## Calculated maximum atomic spin moment and gap between filled and empty levels for point defects in crystals that contain oxygen

Here is a table of 10 point defects in crystals that contain oxygen with their maximum atomic spin moment and gap between filled and empty levels, all calculated with HSEsol in VASP. The atomic positions and cell shapes were taken from a prior PBEsol relaxation.

| crystal | crystal structure | defect | max. spin moment of an atom (μB) | gap between filled and empty levels (eV) |
|---|---|---|---|---|
| TiO2 | I4_1/amd | 25% V, +0.75% biaxial strain in the (001) plane | 1.0 | 2.369 |
| TaNO | P2_1/c | C-doped, cell of 24 atoms | 0.3 | 0.871 |
| Li2TaNbO6 | R3 | Pd-doped, cell of 40 atoms | 0.8 | 2.057 |
| Mg3Zn4O7 | Cm | 7.14% N | 0.5 | 1.561 |
| BiFeO3 | R3c | Mn-doped, cell of 30 atoms | 4.1 | 1.831 |
| TiSi2O6 | C222 | Ti vacancy, cell of 35 atoms | 0.7 | 2.445 |
| SiO2 | P6_322 | O interstitial, cell of 37 atoms | 1.5 | 3.398 |
| GeO2 | P4_2/mnm | Fe-doped, cell of 24 atoms | 1.9 | 1.798 |
| Ta3NbO10 | Amm2 | Ta vacancy (site 1 of 3), cell of 27 atoms | 1.1 | 0.539 |
| Ba3TiFe2O9 | P-3m1 | Ga-doped, cell of 30 atoms | 4.2 | 1.360 |

Looking at the maximum atomic spin moment, the range runs from 0.3 μB for C-doped TaNO up to 4.2 μB for Ga-doped Ba3TiFe2O9. I could not see any consistent connection between the gaps between filled and empty levels and the maximum atomic spin moments in this set.